Density and volume per atom of crystals that contain beryllium, as calculated

For 9 crystals that contain beryllium we calculated the density and volume per atom with LDA in VASP, and the table collects the results. The mean atomic mass is just the formula's atomic masses averaged, so it is not an output of the calculations.

| crystal | mean atomic mass (u) | density (g/cm³) | volume per atom (Å³) |
|---|---|---|---|
| BeAu (P2_13) | 103 | 13.8 | 12.39 |
| LuBe (CsCl type) | 92 | 9.0 | 17.03 |
| LaBe (CsCl type) | 74 | 5.7 | 21.56 |
| Ca3Be (Cu3Au type) | 32 | 1.9 | 28.00 |
| Be3Fe (Cu3Au type) | 21 | 4.3 | 7.99 |
| BeS (zinc blende) | 21 | 2.5 | 13.82 |
| BeF2 (P3_121) | 16 | 2.6 | 10.05 |
| Be3N2 (P6_3/mmc) | 11 | 2.8 | 6.59 |
| NaBeH3 (cubic perovskite) | 7 | 1.6 | 7.10 |

The volume per atom spans from 6.59 Å³ for Be3N2 up to 28.00 Å³ for Ca3Be. As a rough pattern, crystals with a larger volume per atom also tend to have a higher mean atomic mass, though not every pair follows it. Not every pair fits. For Ca3Be the volume per atom is 28.00 Å³ and for BeAu it is 12.39 Å³, so Ca3Be is ahead there. Its mean atomic mass, however, is lower: 32 u for Ca3Be, 103 u for BeAu.

Volumes calculated with LDA tend to be slightly smaller than measured, so the densities are slightly too high.